For 16 point defects in crystals that contain calcium, the defect formation energy and maximum shift of a host atom were calculated with SevenNet-0, using SevenNet, and are listed in the table.

| crystal | crystal structure | defect | defect formation energy (eV) | max. shift of a host atom (Å) |
|---|---|---|---|---|
| CaSi2 | R-3m | Ca vacancy, cell of 47 atoms | 1.06 | 0.0 |
| CaAgP | P-62m | Ca interstitial, cell of 28 atoms | 2.29 | 0.9 |
| BaCaTi2O6 | Amm2 | Ti vacancy, cell of 29 atoms | 11.60 | 1.5 |
| CaSO4 | Cmcm | O vacancy (site 2 of 2), cell of 35 atoms | 3.01 | 0.3 |
| CaAl2Ni3 | P6/mmm | Al-on-Ni antisite, cell of 36 atoms | 0.02 | 0.1 |
| CaF2 | fluorite | F vacancy, cell of 23 atoms | 6.87 | 0.0 |
| CaGa2S4 | Cccm | F interstitial, cell of 29 atoms | -1.68 | 0.6 |
| CaSeO4 | I4_1/a | Ca vacancy, cell of 23 atoms | 10.41 | 0.2 |
| Ba3CaH8 | Pm-3m | Ba vacancy, cell of 47 atoms | 4.22 | 0.3 |
| Na3CaLuSe4 | P-43m | Na-on-Lu antisite, cell of 36 atoms | 2.74 | 0.4 |
| CaGa2Sb2 | R-3m | Ga vacancy, cell of 34 atoms | 0.91 | 0.5 |
| CaMnSi | P4/nmm | Si vacancy, cell of 23 atoms | 2.65 | 0.1 |
| CaAg | Cmcm | Ca vacancy, cell of 23 atoms | 1.64 | 0.1 |
| SrCaF4 | P4/mmm | Sr vacancy, cell of 47 atoms | 12.12 | 0.2 |
| K2CaC2O6 | R-3m | K vacancy, cell of 32 atoms | 3.27 | 0.3 |
| Ca2BrN | R-3m | Br interstitial, +2.25% biaxial strain in the (0001) plane, cell of 29 atoms | 1.91 | 0.7 |

Across these entries, the defect formation energy and the maximum shift of a host atom vary without an evident pattern between them. The defects here carry no charge, and the energies assume exchange of atoms with the pure elements.